## Calculated density of states near the Fermi level, degree of spin polarisation near the Fermi level and maximum atomic spin moment for crystals that contain ruthenium

The values in this table are density of states near the Fermi level, degree of spin polarisation near the Fermi level and maximum atomic spin moment for 7 crystals that contain ruthenium, calculated in VASP at the PBE+rVV10L level. The atomic positions and cell shapes were taken from a prior PBEsol relaxation. Unlike the other columns, the mean atomic mass does not depend on the calculations. It is given by the formula.

```
crystal           structure  DOS within 0.2 eV of the Fermi level (states/eV per atom)  mean atomic mass (u)  degree of spin polarisation (%)  max. spin moment of an atom (μB)
Sr2TiRuO6            P4/mmm                                                      0.337                 42.02                               21                              0.44
SrRuS3                 Imma                                                      0.770                 56.97                               33                              1.03
RuPbO3     cubic perovskite                                                      0.533                 71.25                                8                              1.04
BaRuO3     cubic perovskite                                                      0.537                 57.28                                1                              1.10
Ta2CoRu              P4/mmm                                                      0.990                130.48                               10                              1.20
SrRuO3     cubic perovskite                                                      0.460                 47.34                                1                              1.25
CaRuO3     cubic perovskite                                                      0.415                 37.83                                5                              1.33
```

Crystals with a larger maximum atomic spin moment tend to have a lower degree of spin polarisation near the Fermi level, though this is a tendency rather than a strict rule. The trend does not hold everywhere. CaRuO3 has a larger maximum atomic spin moment than BaRuO3 (1.33 μB vs. 1.10 μB), and still its degree of spin polarisation near the Fermi level (5 %) is higher than that of BaRuO3 (1 %).